The table lists 19 crystals that contain silicon. For each one it gives the minimum optical phonon frequency, density, formation energy and maximum zone-centre phonon frequency without LO shift. All values were calculated with SevenNet-l3i5 in SevenNet.

| crystal | structure | min. optical phonon at Γ (cm⁻¹) | density (g/cm³) | formation energy (eV/atom) | max. phonon at Γ, no LO shift (cm⁻¹) |
|---|---|---|---|---|---|
| Si2GeSnC2 | P3m1 | 62.1 | 4.823 | 0.348 | 815.3 |
| Ga6Si2B | P-62m | -51.3 | 5.455 | 0.280 | 270.4 |
| AlW6Si | Pm-3 | 89.6 | 15.318 | -0.014 | 350.1 |
| CrWSi4 | C2/m | 170.0 | 7.407 | -0.337 | 452.1 |
| CoPtSi2Ge2 | R-3m | 63.1 | 8.196 | -0.342 | 277.9 |
| Ni3PtSi8 | P4/mmm | 53.1 | 5.873 | -0.395 | 349.0 |
| Ni8Si7Ge | R3 | 82.0 | 6.551 | -0.404 | 363.9 |
| Pt7Si2Ge2 | P3m1 | -48.6 | 14.232 | -0.439 | 347.3 |
| Co3Ni5Si8 | Pm | 95.8 | 5.979 | -0.530 | 410.0 |
| PdIr3Si2Ge2 | Pm | 69.6 | 12.046 | -0.530 | 376.1 |
| Hf2Nb2Si3Ge | Pm | 91.8 | 8.753 | -0.664 | 418.3 |
| Hf2Ti2Si3Ge | Pm | 99.5 | 7.674 | -0.739 | 409.5 |
| Ti3Co3Si2Ge | P-62m | 105.6 | 6.282 | -0.752 | 386.2 |
| ZrSiS4 | Cmmm | -94.4 | 3.332 | -0.818 | 435.4 |
| SnSiO4 | P2 | 39.4 | 3.677 | -2.030 | 1024.3 |
| La2CdSiO6 | R-3 | 103.8 | 6.692 | -2.716 | 695.9 |
| HfSiO4 | C2 | 16.4 | 3.659 | -3.009 | 1123.3 |
| La2Si2O7 | Cmc2_1 | -130.9 | 5.773 | -3.023 | 912.1 |
| YScSi2O7 | C2 | 122.0 | 3.643 | -3.192 | 1026.8 |

In most cases, the crystal with the higher formation energy has the lower maximum zone-centre phonon frequency without LO shift. The tendency does not hold for Si2GeSnC2 and PdIr3Si2Ge2. With 0.348 eV/atom against -0.530 eV/atom, Si2GeSnC2 has the higher formation energy, but with 815.3 cm⁻¹ against 376.1 cm⁻¹, its maximum zone-centre phonon frequency without LO shift is higher.

At the top for maximum zone-centre phonon frequency without LO shift stands HfSiO4, with 1123.3 cm⁻¹. At the bottom stands Ga6Si2B, with 270.4 cm⁻¹. The 5 crystals that contain oxygen have a mean maximum zone-centre phonon frequency without LO shift of 956.5 cm⁻¹. The others average 404.4 cm⁻¹.

The table lists phonon frequencies. Negative values are a common way to write imaginary frequencies. Where they appear, the structure is unstable in this form.